# Surface energy and mean nearest-neighbour distance of films that contain lithium

For 7 films that contain lithium we have calculated the surface energy and mean nearest-neighbour distance with PET-OMat-S, using UPET, and the results are collected in the following table.

```
crystal         crystal structure    film  surface energy (J/m²)  mean nearest-neighbour distance (Å)
LiMgSb(110)          half-Heusler  20.1 Å                  0.338                                 2.73
LiBr(001)               rock salt  13.5 Å                  0.091                                 2.68
Li3Ga2(0001)                 R-3m   4.6 Å                  0.630                                 2.60
LiGaTe2(11-20)                R3m   8.7 Å                  0.152                                 2.60
LiBeAs(100)                P4/nmm  11.3 Å                  0.602                                 2.38
LiFeP(100)                 P4/nmm   3.7 Å                  1.395                                 2.28
LiNbO3(11-20)                 R3c   5.1 Å                  0.751                                 1.87
```

The highest surface energy in the table belongs to LiFeP(100) (1.395 J/m²), the lowest to LiBr(001) (0.091 J/m²). On the whole, the mean nearest-neighbour distance is smaller where the surface energy is higher. This is a tendency, not a strict law. Exceptions exist, and LiMgSb(110) and LiBr(001) provide one. Although LiMgSb(110) has the higher surface energy of the two, 0.338 J/m² against 0.091 J/m², its mean nearest-neighbour distance of 2.73 Å is larger than that of LiBr(001), 2.68 Å.